### Work function, density of states near the Fermi level and surface energy in a set of films that contain tungsten

The table lists the work function, density of states near the Fermi level and surface energy of 14 films that contain tungsten. All values were calculated with LDA in VASP 6.6.1.

```
crystal         crystal structure    film  work function (eV)  DOS within 0.2 eV of the Fermi level (states/eV per atom)  surface energy (J/m²)
TaNbWC3(110)                 I4mm   6.6 Å                 4.1                                                       0.48                  1.797
NbW(100)                     Cmmm   6.4 Å                 4.2                                                       1.81                  3.879
TiWO4(100)                  I-4m2   3.9 Å                 4.3                                                       0.51                  1.184
TaW(100)                     Cmmm   9.6 Å                 4.3                                                       1.18                  3.924
Al5W(10-10)                P6_322  12.6 Å                 4.3                                                       0.35                  2.253
TiWC2(11-20)                 R-3m   7.6 Å                 4.4                                                       0.51                  3.639
WMoSi4(100)                  C2/m  15.6 Å                 4.6                                                       0.30                  2.759
WSi2(001)                  I4/mmm  11.7 Å                 4.6                                                       0.49                  2.852
W2Mo(10-10)                 P-3m1   7.7 Å                 4.7                                                       0.89                  3.851
NbW2CN2(11-20)              P-6m2   8.7 Å                 4.8                                                       0.37                  3.396
AlCoW(0001)                P3_112  10.7 Å                 4.8                                                       0.64                  2.078
WMo4(010)                    Fmmm   6.6 Å                 5.0                                                       0.90                  3.334
AgW2(001)                    Fmmm  13.9 Å                 5.9                                                       0.79                  4.149
NbWO4(100)                   Cmmm   3.5 Å                 6.3                                                       0.57                  1.718
```

No clear link between the density of states near the Fermi level and the work function appears in this table.